**Calculated density of states near the Fermi level, mean nearest-neighbour distance and density for crystals of two elements**

For 6 crystals of two elements, the density of states near the Fermi level, mean nearest-neighbour distance and density were calculated with r2SCAN. The calculations were done in VASP 6.6.1. The table shows the results.

```
crystal	DOS within 0.2 eV of the Fermi level (states/eV per atom)	mean nearest-neighbour distance (Å)	density (g/cm³)
Pt3Sn (Cu3Au type)	0.3	2.849	17.87
W2Mo5 (C2/m)	0.5	2.732	12.74
ScAg2 (I4/mmm)	0.4	2.909	7.76
ZrGa2 (Cmmm)	0.3	2.761	7.21
TiCo (WC type)	1.2	2.492	6.63
ZnSe (NiAs type)	0.1	2.668	6.31
```

The columns for mean nearest-neighbour distance and density show a trend. The density mostly increases as the mean nearest-neighbour distance increases. Comparing ScAg2 and Pt3Sn shows an exception. The mean nearest-neighbour distance is larger for ScAg2 (2.909 Å) than for Pt3Sn (2.849 Å). The density, however, is lower for ScAg2 (7.76 g/cm³) than for Pt3Sn (17.87 g/cm³).